The table lists the maximum gap near the Fermi level and maximum atomic spin moment of 12 point defects in crystals that contain aluminium, all calculated with HSE06@PBE in GPAW. Before these calculations, all structures were relaxed with a different method, PBE.

| crystal | crystal structure | defect | max. gap near the Fermi level (eV) | max. spin moment of an atom (μB) |
|---|---|---|---|---|
| AlGaIn2O6 | P-6m2 | N-doped, cell of 30 atoms | 2.7 | 0.292 |
| YAlO3 | R3 | 16.7% P | 2.5 | 0.266 |
| Al5GaN6 | Cm | Al interstitial, cell of 37 atoms | 1.5 | 0.116 |
| Al2S3 | P6_1 | P-doped, cell of 30 atoms | 1.7 | 0.251 |
| AlIn3O6 | R3 | In vacancy (site 1 of 3), cell of 39 atoms | 1.3 | 0.312 |
| LiAl5S8 | F-43m | Al vacancy (6-fold site), cell of 27 atoms | 1.4 | 0.258 |
| AlBi3O6 | R3 | Ge-doped, cell of 30 atoms | 2.2 | 0.188 |
| MgHfAl2O6 | Imm2 | Bi-doped, cell of 40 atoms | 3.5 | 0.216 |
| ZnAl2Se4 | I-4 | Ge-doped, cell of 35 atoms | 1.5 | 0.120 |
| GaAl3N4 | Pm | Ga vacancy, cell of 31 atoms | 2.6 | 0.226 |
| Al2GaInO6 | Cm | Al vacancy (6-fold site), cell of 29 atoms | 2.5 | 0.385 |
| AlBN2 | P3m1 | Pb-doped, cell of 36 atoms | 2.4 | 0.147 |

Across the table, the maximum atomic spin moment and the maximum gap near the Fermi level vary without a clear connection.